Table of Debye temperature, shear modulus and elastic constant C12 for crystals of three elements

This table gives calculated values of the Debye temperature, shear modulus and elastic constant C12 for 13 crystals of three elements. The calculations were carried out with SevenNet-l3i5 in SevenNet 0.13.0. The mean atomic mass is not a result of the calculations. It follows directly from the chemical formula.

```
crystal            elastic Debye temperature (K)  mean atomic mass (u)  shear modulus (GPa)  C12 (GPa)
HfCoPt6 (P4/mmm)                           273.4                   176                   78     197.83
Ta6InSn (Pm-3)                             211.9                   165                   41     122.07
FeNiIr2 (P4/mmm)                           348.7                   125                   97     133.18
LaPt2Si2 (I4/mmm)                          234.6                   117                   36      80.89
Fe2Co3Pt3 (P4mm)                           332.8                   109                   77     218.55
TaW2N3 (P-3m1)                             331.0                    98                   73     246.88
CoIrSi (P6_3/mmc)                          344.7                    93                   70     256.93
Sr4Sb2O (I4/mmm)                           210.1                    87                   18      26.48
TaTeF2 (P4/mmm)                            285.1                    87                   37      11.38
ZnSnAs2 (I-42d)                            207.3                    83                   18      42.52
Mn2CoPd (P4/mmm)                           378.6                    69                   62     117.42
Ti2CuRu (P4/mmm)                           351.0                    65                   48     142.26
Ti4AlN5 (R-3m)                             833.0                    29                  143     191.46
```

Crystals with a higher elastic constant C12 tend to have a higher shear modulus as well, although the relation is not strict. A case that does not fit is that of CoIrSi and FeNiIr2. The elastic constant C12 is 256.93 GPa for CoIrSi and 133.18 GPa for FeNiIr2, and the shear modulus is 70 GPa and 97 GPa, so the crystal with the higher elastic constant C12 here has the lower shear modulus. TaW2N3 and Ti4AlN5 also do not follow the tendency. Of the two, TaW2N3 has the higher elastic constant C12, 246.88 GPa against 191.46 GPa. Its shear modulus, however, is lower, at 73 GPa against 143 GPa for Ti4AlN5. If the table is divided into the 4 crystals that contain cobalt and the others, the mean elastic constant C12 of the two groups is 197.68 GPa and 110.79 GPa respectively.